The table lists density of states near the Fermi level and mean nearest-neighbour distance for 12 films that contain gold, calculated with PBEsol in GPAW.

| crystal | crystal structure | film | DOS within 0.2 eV of the Fermi level (states/eV per atom) | mean nearest-neighbour distance (Å) |
|---|---|---|---|---|
| AuS(10-10) | – | 10 Å, S at the surface | 0.699 | 2.365 |
| AlAu3Sn2(110) | – | 15 Å, Al at the surface | 0.462 | 2.853 |
| AuPt(10-10) | R-3m | 4.1 Å | 1.002 | 2.694 |
| YAuPb(110) | – | 10 Å, Au at the surface | 0.487 | 2.867 |
| Au3S2O(10-10) | – | 10 Å, O at the surface | 0.327 | 2.254 |
| ScAu2(100) | I4/mmm | 8.8 Å | 0.541 | 2.788 |
| Ca3Au(010) | Pnma | 14.6 Å | 0.892 | 2.989 |
| AuSn(110) | P4/mmm | 19.5 Å | 0.413 | 2.954 |
| ZrAu2(110) | I4/mmm | 5.0 Å | 0.598 | 2.835 |
| Ca3Ag2Au(001) | – | 14 Å, Au at the surface | 0.601 | 2.936 |
| AgAu(010) | Pmmn | 6.1 Å | 0.355 | 2.843 |
| GaAu(001) | Pnma | 6.3 Å | 0.332 | 2.587 |

The highest density of states near the Fermi level in the table belongs to AuPt(10-10) (1.002 states/eV per atom), the lowest to Au3S2O(10-10) (0.327 states/eV per atom). The table gives no clear connection between density of states near the Fermi level and mean nearest-neighbour distance.